The table lists maximum zone-centre phonon frequency without LO shift and heat capacity at 300 K for 11 crystals with the rock-salt structure, calculated with LDA in VASP 6.6.1.

| crystal | max. phonon at Γ, no LO shift (cm⁻¹) | isobaric heat capacity at 300 K (J/(K·mol of atoms)) |
|---|---|---|
| LiI | 173.29 | 26 |
| PbTe | 47.49 | 25 |
| PbSe | 64.66 | 25 |
| BaSe | 112.54 | 25 |
| SrSe | 143.74 | 25 |
| ScSe | 256.36 | 24 |
| CaSe | 191.64 | 24 |
| LiCl | 231.71 | 24 |
| MgS | 254.14 | 23 |
| CaO | 293.81 | 21 |
| TiN | 552.14 | 18 |

Heat capacity at 300 K and maximum zone-centre phonon frequency without LO shift tend to move in opposite directions in this table. LiI and PbTe deviate from this tendency. LiI has the higher heat capacity at 300 K of the two (26 J/(K·mol of atoms) against 25 J/(K·mol of atoms)), yet its maximum zone-centre phonon frequency without LO shift is higher than that of PbTe (173.29 cm⁻¹ against 47.49 cm⁻¹). In the series CaSe 191.64 cm⁻¹, SrSe 143.74 cm⁻¹, BaSe 112.54 cm⁻¹, one element is replaced by the next one down its group at each step, and the maximum zone-centre phonon frequency without LO shift falls at every step. The largest value of maximum zone-centre phonon frequency without LO shift is found for TiN, the smallest for PbTe. The two values are 552.14 cm⁻¹ and 47.49 cm⁻¹.